## Density and mean nearest-neighbour distance of elemental crystals: calculated values

Listed below are the density and mean nearest-neighbour distance of 10 elemental crystals. All values were calculated at the r2SCAN+SOC level, with the unnamed code used throughout.

| crystal | structure | density (g/cm³) | mean nearest-neighbour distance (Å) |
|---|---|---|---|
| Pt | fcc | 21.171 | 2.787 |
| Th | fcc | 11.926 | 3.575 |
| Pd | fcc | 11.825 | 2.765 |
| Mo | bcc | 10.159 | 2.731 |
| Cd | hcp | 8.498 | 2.958 |
| In | I4/mmm | 7.239 | 3.304 |
| Ge | diamond | 5.285 | 2.457 |
| Al | fcc | 2.826 | 2.820 |
| Si | diamond | 2.312 | 2.357 |
| Na | fcc | 1.012 | 3.764 |

The extremes of the mean nearest-neighbour distance are given by Na with 3.764 Å at the upper end and by Si with 2.357 Å at the lower end. No clear relation between the density and the mean nearest-neighbour distance is apparent in this table.